I ran PBEsol calculations in GPAW 26.7.0 for 15 point defects in crystals that contain silicon, and the table collects the resulting distance to the site's neighbours and change in volume per atom.

```
crystal     crystal structure                                           defect  mean distance to neighbours (Å)  change in volume (%)
Zr3Mo3Si2                 R32   25% Zn, −2% biaxial strain in the (0001) plane                           2.8897                 0.825
TiPd2MoSi4             P4/mmm                       Cd-doped, cell of 32 atoms                           2.8832                 1.554
Ru4SiGe3                   R3                       Ir-doped, cell of 32 atoms                           2.7656                 0.324
Zr3HfSi4S4               I4mm                                         12.5% As                           2.6747                 0.573
Si7Ge3                    R3m                       Sb-doped, cell of 30 atoms                           2.5862                 1.191
WMoSi4                   Imma                                           25% Mn                           2.5600                −1.609
SiGe3                      Cm                       In-doped, cell of 36 atoms                           2.5512                 1.040
Si6SnC                    R3m                       Bi-doped, cell of 32 atoms                           2.5507                 0.728
Co3NiSi8               I4/mmm                                         6.25% Ge                           2.3485                 0.910
TaSiC2                   P3m1                                            25% P                           2.2808                12.284
SiGe3C4                 P-43m                       Bi-doped, cell of 32 atoms                           2.2474                 4.202
Si                   P6_3/mmc  25% N, −1.5% biaxial strain in the (0001) plane                           2.1095               −17.663
SiGe5C6                  P31m                                         6.67% Al                           2.0064                 0.137
WSiC2                  P6_3mc                       Al-doped, cell of 32 atoms                           2.0040                 0.909
Si3N4                   Fd-3m                                         4.17% Fe                           1.9360                 0.326
```

The distances to the site's neighbours range from 1.9360 Å for Si3N4 with 4.17% Fe up to 2.8897 Å for Zr3Mo3Si2 with 25% Zn. There is no obvious pattern connecting the change in volume per atom with the distance to the site's neighbours in this set. With a change in volume per atom of 0.324 % for Ir-doped Ru4SiGe3 and 0.326 % for Si3N4 with 4.17% Fe, the two are nearly alike in that respect. Their distances to the site's neighbours, 2.7656 Å and 1.9360 Å, are not.